**Calculated surface energy, mean nearest-neighbour distance and work function for films that contain titanium**

The table below lists the calculated surface energy, mean nearest-neighbour distance and work function of 7 films that contain titanium. All values were obtained with PBE in Quantum ESPRESSO 7.5.

\begin{tabular}{lrrrrr}
\hline
crystal & crystal structure & film & surface energy (J/m²) & mean nearest-neighbour distance (Å) & work function (eV) \\
\hline
TiN(001) & rock salt & 8.5 Å & 1.3 & 2.0452 & 2.798 \\
Ti2ZnPd(110) & P4mm & 6.8 Å & 1.7 & 2.6357 & 4.372 \\
TiNiWMo(110) & F-43m & 4.4 Å & 2.2 & 2.4927 & 4.317 \\
TiRu(110) & CsCl type & 4.4 Å & 2.4 & 2.5248 & 4.386 \\
Ti3CN2(001) & Immm & 13.6 Å & 2.6 & 2.0864 & 2.952 \\
ZrTiN2(11-20) & R-3m & 4.7 Å & 2.6 & 2.1207 & 3.072 \\
TiVC2(11-20) & R-3m & 9.0 Å & 3.3 & 2.0205 & 4.021 \\
\hline
\end{tabular}

The work function ranges from 2.798 eV for TiN(001) to 4.386 eV for TiRu(110). Broadly speaking, work function and mean nearest-neighbour distance increase together in this table. One departure from the rule concerns TiVC2(11-20) and Ti3CN2(001). Although TiVC2(11-20) has the larger work function (4.021 eV, compared with 2.952 eV), its mean nearest-neighbour distance of 2.0205 Å is smaller than the 2.0864 Å of Ti3CN2(001). The 3 crystals that contain nitrogen have a mean work function of 2.941 eV, the others one of 4.274 eV.